We calculated transverse speed of sound, mean nearest-neighbour distance, shear modulus and Fermi velocity for 6 crystals with the rock-salt structure. The method was LDA, and the program was the unnamed code.

| crystal | transverse speed of sound (km/s) | mean nearest-neighbour distance (Å) | shear modulus (GPa) | mean Fermi velocity (×10⁵ m/s) |
|---|---|---|---|---|
| CrN | 4.12 | 1.995 | 117 | 3.46 |
| VN | 5.40 | 2.021 | 191 | 4.71 |
| TiN | 6.20 | 2.086 | 217 | 7.42 |
| VB | 5.40 | 2.104 | 160 | 4.38 |
| HfN | 3.53 | 2.234 | 179 | 11.13 |
| CdTe | 1.79 | 2.965 | 25 | 6.13 |

For the transverse speed of sound, CdTe marks the low end of the table and TiN the high end. As a tendency, a higher shear modulus goes with a higher transverse speed of sound. HfN and CrN go against the tendency. The shear modulus is higher for HfN, at 179 GPa against 117 GPa. Its transverse speed of sound is still lower, at 3.53 km/s against 4.12 km/s.